**Table of crystals of space group R3m that contain iodine with their band gap and lattice parameter a**

For 8 crystals of space group R3m that contain iodine, the table gives the band gap and lattice parameter a that LDA calculations in SIESTA yield. Unlike the other columns, the mean atomic mass comes from the formula alone, not from the calculations.

```
crystal	band gap (eV)	mean atomic mass (u)	a (Å)
Mg2PbI6	2.3	113.02	4.186
CuI	1.6	95.22	4.182
NaBiPI	1.0	97.46	4.113
Na3LiICl3	2.7	38.65	3.951
SnBi2P2I2	0.0	121.77	3.946
InAuIN	0.0	113.17	3.654
ScAuIN	0.0	95.71	3.566
MoAsI	0.0	99.26	3.397
```

When we move to crystals whose band gap is larger, the lattice parameter a mostly becomes larger too. Na3LiICl3 runs against this tendency: its band gap is larger than that of CuI (2.7 eV against 1.6 eV), yet its lattice parameter a is smaller (3.951 Å against 4.182 Å).